Each row is one of 12 crystals that contain niobium, and the columns give the minimum direct gap and effective hole mass. The numbers are calculated, using PBE as implemented in CP2K. Before any of this, the structures had already been relaxed with r2SCAN.

| crystal | minimum direct gap (eV) | hole mass (mₑ) |
|---|---|---|
| TaNbAl2O8 (Pnc2) | 3.07 | 1.464 |
| Ba2NbBiO6 (I4/m) | 2.19 | 0.376 |
| ScNbO4 (P-4m2) | 2.11 | 1.295 |
| Ba4NbInO8 (C2/m) | 2.97 | 1.750 |
| NbAlO4 (P2_1/c) | 2.21 | 1.598 |
| TaNbO5 (P1) | 2.80 | 1.993 |
| YNbO4 (P-4m2) | 2.05 | 1.366 |
| Ca2NbBiO6 (I4/m) | 1.99 | 0.429 |
| NbSi2BiO8 (I-4m2) | 0.97 | 0.557 |
| Sr2NbBiO6 (I4/m) | 2.11 | 0.411 |
| LiNbO2 (P6_3/mmc) | 1.68 | 0.657 |
| Nb2Pb4O9 (P-3m1) | 2.53 | 1.416 |

The minimum direct gap spans from 0.97 eV for NbSi2BiO8 up to 3.07 eV for TaNbAl2O8. If you sort by minimum direct gap, the effective hole mass tends to climb along with it. It is a tendency, not a strict rule.

One pair that breaks the pattern is Ba2NbBiO6 and LiNbO2. The minimum direct gap of Ba2NbBiO6 is 2.19 eV and that of LiNbO2 is 1.68 eV, yet the effective hole mass of Ba2NbBiO6, 0.376 mₑ, is smaller than the 0.657 mₑ of LiNbO2. The minimum direct gap increases steadily in Ca2NbBiO6 1.99 eV, Sr2NbBiO6 2.11 eV, Ba2NbBiO6 2.19 eV, where one element steps down its group in the periodic table. Ba2NbBiO6 (2.19 eV) and NbAlO4 (2.21 eV) are close in minimum direct gap. In effective hole mass they are clearly apart, at 0.376 mₑ and 1.598 mₑ. If we split the table, the 4 crystals that contain bismuth average 1.81 eV in minimum direct gap, and the others average 2.43 eV.